Maximum zone-centre phonon frequency without LO shift and shear modulus of crystals of space group Cmmm

The table lists the maximum zone-centre phonon frequency without LO shift and shear modulus of 17 crystals of space group Cmmm, all calculated with PBEsol in VASP.

```
crystal    max. phonon at Γ, no LO shift (cm⁻¹)  shear modulus (GPa)
W3MoSi8                                     444                  198
SiGeO4                                      872                  167
Sc2AlInN4                                   655                  144
ScPO4                                       861                  127
TiGe2SnO8                                   786                  114
W2MoO9                                      964                  113
HfGe2SnO8                                   796                  110
ZrGe2SnO8                                   785                  105
TaSi                                        397                   92
NbW                                         236                   89
TaNbMo2                                     242                   81
NbCo2Mo                                     284                   81
NbAl                                        321                   75
NbTlO4                                      735                   53
FeNiF4                                      436                   33
Cs5Br2Cl3                                   135                   10
In3Pb                                       108                    6
```

Crystals with a higher shear modulus mostly have a higher maximum zone-centre phonon frequency without LO shift as well. W3MoSi8 and W2MoO9 go against this tendency. W3MoSi8 has the higher shear modulus (198 GPa against 113 GPa), yet its maximum zone-centre phonon frequency without LO shift, 444 cm⁻¹, is lower than that of W2MoO9, 964 cm⁻¹. Among the 3 crystals that contain silicon, the shear modulus averages 152 GPa. Outside this group the average is 82 GPa. The shear modulus spans from 6 GPa for In3Pb to 198 GPa for W3MoSi8. The shear modulus does not vary monotonically in the series TiGe2SnO8 114 GPa, ZrGe2SnO8 105 GPa, HfGe2SnO8 110 GPa, in which only one element changes down a group.